Each of the 6 crystals of three elements in the table was calculated with PBEsol in VASP, and the columns give the mean nearest-neighbour distance, longitudinal speed of sound and birefringence that came out.

| crystal | structure | mean nearest-neighbour distance (Å) | longitudinal speed of sound (km/s) | birefringence, extraordinary less ordinary index |
|---|---|---|---|---|
| Ag2SiF6 | Fm-3m | 1.930 | 3.241 | 0.0000 |
| CdAl2O4 | spinel | 1.968 | 7.356 | 0.0000 |
| Na4I3Cl | Pm-3m | 3.122 | 3.013 | 0.0000 |
| AlGa2F9 | P-3m1 | 1.841 | 7.583 | −0.0003 |
| AlGa2N3 | I-4m2 | 1.921 | 8.070 | −0.0080 |
| Mg2CdS3 | I-4m2 | 2.458 | 5.209 | −0.0148 |

If you compare two crystals from the table, the one with the higher longitudinal speed of sound usually has the smaller mean nearest-neighbour distance. An example that breaks the trend is CdAl2O4, which has a higher longitudinal speed of sound than Ag2SiF6 (7.356 km/s and 3.241 km/s) but a mean nearest-neighbour distance that is larger (1.968 Å and 1.930 Å).